# Point defects in crystals that contain antimony, computed change in volume per atom and distance to the site's neighbours

Calculated values of change in volume per atom and distance to the site's neighbours for 8 point defects in crystals that contain antimony follow. Method: PBE+D4. Program: CP2K.

```
crystal       crystal structure                      defect  change in volume (%)  mean distance to neighbours (Å)
BiSbTe3                    R-3m                     16.7% P                 -7.69                            2.741
Al4Ga2Sb3As3                 Cm                    11.1% Se                 -0.60                            2.570
Al4BSbAs4                    Cm                      25% Zn                 -1.33                            2.457
BiSb3Te6                    R3m                     16.7% P                 -7.63                            2.743
Ga2In2SbAs3                  Pm  Zn-doped, cell of 32 atoms                 -1.87                            2.516
AlGaInSb3                  P3m1  Si-doped, cell of 24 atoms                 -2.68                            2.461
AlIn2SbP2                  P3m1  Te-doped, cell of 24 atoms                  3.49                            2.825
AlInSbP                     R3m                       25% S                  1.76                            2.608
```

Te-doped AlIn2SbP2 has the largest distance to the site's neighbours in the table (2.825 Å), and Al4BSbAs4 with 25% Zn has the smallest distance to the site's neighbours (2.457 Å). Across these crystals, the change in volume per atom does not follow the distance to the site's neighbours in any clear way.